The table lists the band gap, density and volume per atom of 9 crystals that contain phosphorus, calculated with r2SCAN+rVV10 in VASP.

| crystal | structure | band gap (eV) | density (g/cm³) | volume per atom (Å³) |
|---|---|---|---|---|
| Ga2InSbP2 | P3m1 | 0.000 | 4.9 | 24.536 |
| In4AsPN2 | P-42m | 0.000 | 6.0 | 20.608 |
| Ta2WMoP4 | Pmm2 | 0.000 | 10.6 | 15.023 |
| Ga3Sb2P | Imm2 | 0.501 | 5.3 | 25.416 |
| GaBP2 | P3m1 | 0.553 | 3.8 | 15.655 |
| InP | zinc blende | 1.069 | 4.8 | 25.474 |
| InP | wurtzite | 1.135 | 4.8 | 25.480 |
| ScPbPCl2 | P-6m2 | 1.138 | 3.4 | 34.699 |
| SnPS3 | R-3 | 1.683 | 3.4 | 23.979 |

The density mostly falls as the band gap rises: a larger band gap tends to come with a lower density. InP (wurtzite) goes against this: its band gap is larger than that of GaBP2 (1.135 eV against 0.553 eV), yet its density is higher (4.8 g/cm³ against 3.8 g/cm³).